**Calculated minimum direct gap and lattice parameter a for crystals of space group I-4**

Using CP2K with PBE+D3, the minimum direct gap and lattice parameter a were calculated for 8 crystals of space group I-4. The table shows the results.

| crystal | minimum direct gap (eV) | a (Å) |
|---|---|---|
| LiIn2AgTe4 | 0.779 | 6.44 |
| ZnIn2Te4 | 0.848 | 6.16 |
| AlInCu2Se4 | 0.188 | 5.70 |
| ZnIn2S4 | 1.518 | 5.47 |
| AlInCu2S4 | 0.654 | 5.41 |
| AlGaIn2N4 | 0.926 | 4.77 |
| Al2GaInN4 | 2.085 | 4.59 |
| AlNO4 | 6.312 | 4.53 |

On the whole, the minimum direct gap is smaller where the lattice parameter a is larger. LiIn2AgTe4 goes against this tendency. Its lattice parameter a is larger than that of AlInCu2Se4 (6.44 Å against 5.70 Å), yet its minimum direct gap, 0.779 eV, is larger than the 0.188 eV of AlInCu2Se4.